### Band gaps for a set of crystals that contain molybdenum

Using VASP 6.6.1 with mBJ, band gaps were computed for 8 crystals that contain molybdenum, and these values make up the table below. These values were computed on structures relaxed beforehand with PBE+D3(BJ). Mean atomic masses need no calculation of this kind, since they follow from the formula.

| crystal | band gap (eV) | mean atomic mass (u) |
|---|---|---|
| MoGeN2F4 (Amm2) | 3.4 | 34.1 |
| MoGeAs2F4 (Amm2) | 1.0 | 49.3 |
| MoS2 (P6_3/mmc) | 1.0 | 53.4 |
| W3MoS8 (Pmm2) | 1.0 | 75.3 |
| MoSe2 (P6_3/mmc) | 0.9 | 84.6 |
| WMoTe2S2 (P-6m2) | 0.0 | 99.9 |
| W3MoSe8 (Pmm2) | 1.0 | 106.6 |
| W3MoTe8 (Pmm2) | 0.8 | 139.0 |

Next, set mean atomic mass against band gap. On the whole, the crystals with a higher mean atomic mass are those with a smaller band gap. W3MoSe8 runs against this trend. Its mean atomic mass is higher than that of MoSe2 (106.6 u against 84.6 u), yet its band gap is larger (1.0 eV against 0.9 eV).